**Tabulated distance to the site's neighbours, gap between filled and empty levels and change in volume per atom of barium-doped crystals**

This memo reports the distance to the site's neighbours, gap between filled and empty levels and change in volume per atom of 7 barium-doped crystals. All values were calculated with PBE using VASP.

```
crystal,crystal structure,defect,mean distance to neighbours (Å),gap between filled and empty levels (eV),change in volume (%)
K5Sr2Sb3,I4/mmm,"Ba-doped, cell of 30 atoms",3.94,0.0,1.3
RbLuSe2,R-3m,"Ba-doped, cell of 28 atoms",3.35,0.0,-1.6
Rb2CaSnCl6,R3,"Ba-doped, cell of 30 atoms",3.19,1.0,0.4
Rb2Sn2O3,R-3m,"Ba-doped, cell of 28 atoms",2.94,0.0,-3.6
Sr3HfTi2O9,P4/mmm,"Ba-doped, cell of 30 atoms",2.85,1.7,1.1
Sr2LaFeO6,R-3,"Ba-doped, cell of 30 atoms",2.83,0.6,1.1
SrHfO3,Imma,"Ba-doped, cell of 30 atoms",2.77,4.0,1.0
```

The 4 crystals that contain oxygen have a mean gap between filled and empty levels of 1.6 eV, compared with 0.3 eV for the remaining crystals. The data indicate that distance to the site's neighbours and gap between filled and empty levels tend to move in opposite directions. A larger distance to the site's neighbours is mostly accompanied by a smaller gap between filled and empty levels. The tendency is not followed by Ba-doped Rb2CaSnCl6 and Ba-doped Rb2Sn2O3. Here Ba-doped Rb2CaSnCl6 has the larger distance to the site's neighbours, 3.19 Å compared with 2.94 Å, while its gap between filled and empty levels of 1.0 eV is larger than the value of 0.0 eV for Ba-doped Rb2Sn2O3.